Each of the 9 crystals of two elements in this table has its formation energy and linear thermal expansion coefficient at 300 K from a PBEsol calculation run in VASP.

| crystal | formation energy (eV/atom) | linear thermal expansion at 300 K (×10⁻⁶/K) |
|---|---|---|
| TiAs (NiAs type) | −0.96 | 8.04 |
| Ta3B2 (P4/mbm) | −0.71 | 4.89 |
| NbC (NiAs type) | −0.54 | 5.34 |
| V2C (CdI2 type) | −0.53 | 4.99 |
| SiSe2 (I-42d) | −0.41 | 11.10 |
| ZnAu (CsCl type) | −0.22 | 21.42 |
| TiMo2 (I4/mmm) | −0.17 | 6.11 |
| BaSr3 (Fm-3m) | 0.01 | 23.75 |
| Li3Cu (Cu3Au type) | 0.06 | 35.05 |

Ta3B2 has the smallest linear thermal expansion coefficient at 300 K in the set, 4.89 ×10⁻⁶/K, while that of Li3Cu is the largest, at 35.05 ×10⁻⁶/K. As a rule, though not without exceptions, the formation energy is higher where the linear thermal expansion coefficient at 300 K is larger. TiAs and V2C do not fit the pattern. The linear thermal expansion coefficient at 300 K of TiAs, 8.04 ×10⁻⁶/K, is larger than that of V2C, 4.99 ×10⁻⁶/K, but its formation energy is lower: −0.96 eV/atom versus −0.53 eV/atom. SiSe2 and TiMo2 break the pattern as well. At 11.10 ×10⁻⁶/K, SiSe2 has the larger linear thermal expansion coefficient at 300 K of the two, compared with 6.11 ×10⁻⁶/K for TiMo2, and its formation energy is nevertheless lower, at −0.41 eV/atom against −0.17 eV/atom.